### Results for crystals of space group Cmcm: formation energy and mean nearest-neighbour distance

The formation energy and mean nearest-neighbour distance of 10 crystals of space group Cmcm were obtained from LDA calculations performed with VASP and are collected in the table. Unlike the other quantities, the mean atomic mass follows from the composition alone and was not obtained from the calculations.

```
crystal   formation energy (eV/atom)  mean nearest-neighbour distance (Å)  mean atomic mass (u)
Ir2W                         -0.3147                                2.684                189.43
Rh2W                         -0.2434                                2.650                129.89
MoSiGe                       -0.3882                                2.608                 65.55
Na2NiAs2                     -0.3744                                2.582                 50.90
SrRuO3                       -2.1919                                2.072                 47.34
CaHf2O5                      -3.8338                                2.030                 59.63
CaCo2O4                      -1.9216                                1.924                 31.71
VInO4                        -2.3588                                1.769                 38.29
VGaO4                        -2.4622                                1.741                 30.78
VAlO4                        -2.9767                                1.729                 23.65
```

Among the crystals listed, the formation energy is highest for Rh2W, at -0.2434 eV/atom, and lowest for CaHf2O5, at -3.8338 eV/atom. Where the formation energy is higher, the mean nearest-neighbour distance is mostly larger too. Not every pair fits. For VInO4 the formation energy is -2.3588 eV/atom and the mean nearest-neighbour distance is 1.769 Å. For CaHf2O5 they are -3.8338 eV/atom and 2.030 Å. The mean nearest-neighbour distance of VInO4 is smaller, although its formation energy is higher. Descending one group in the series VAlO4 -2.9767 eV/atom, VGaO4 -2.4622 eV/atom, VInO4 -2.3588 eV/atom, with all other elements unchanged, leads to a higher formation energy at each step.